Computed density of states near the Fermi level and Fermi velocity for crystals that contain copper

For 11 crystals that contain copper, we calculated the density of states near the Fermi level and Fermi velocity with LDA, using SIESTA, and the results are collected in the table below. Before these calculations, the structures had been relaxed with r2SCAN. The column for mean atomic mass is derived from each formula and does not depend on the calculations.

| crystal | DOS within 0.2 eV of the Fermi level (states/eV per atom) | mean Fermi velocity (×10⁵ m/s) | mean atomic mass (u) |
|---|---|---|---|
| Cu2AuSn (Heusler) | 0.253 | 11.33 | 110.7 |
| AlCuAg2 (Cm) | 0.269 | 10.40 | 76.6 |
| CuAuSnBi (P3m1) | 0.431 | 8.29 | 147.1 |
| AlNiCu (I4mm) | 0.436 | 6.61 | 49.7 |
| CuPd (R-3m) | 0.469 | 6.23 | 85.0 |
| Ta2CuRu (P4mm) | 0.489 | 3.93 | 131.6 |
| Cu2Ru (I4/mmm) | 0.801 | 4.25 | 76.1 |
| Cu2Ir (I4/mmm) | 0.879 | 3.80 | 106.4 |
| AlCoCu (half-Heusler) | 0.911 | 2.78 | 49.8 |
| CuIr (Cmmm) | 1.073 | 3.84 | 127.9 |
| TaCuRu2 (Heusler) | 1.263 | 3.00 | 111.7 |

The values of the Fermi velocity span from 2.78 ×10⁵ m/s, found for AlCoCu, to 11.33 ×10⁵ m/s, found for Cu2AuSn. Crystals with a higher Fermi velocity tend to have a lower density of states near the Fermi level. Compare Cu2Ru with Ta2CuRu. The Fermi velocity is higher for Cu2Ru (4.25 ×10⁵ m/s against 3.93 ×10⁵ m/s), but the density of states near the Fermi level of Cu2Ru is higher (0.801 states/eV per atom against 0.489 states/eV per atom). Averaged over the 3 crystals that contain ruthenium, the Fermi velocity is 3.73 ×10⁵ m/s, compared with 6.66 ×10⁵ m/s for the remaining ones.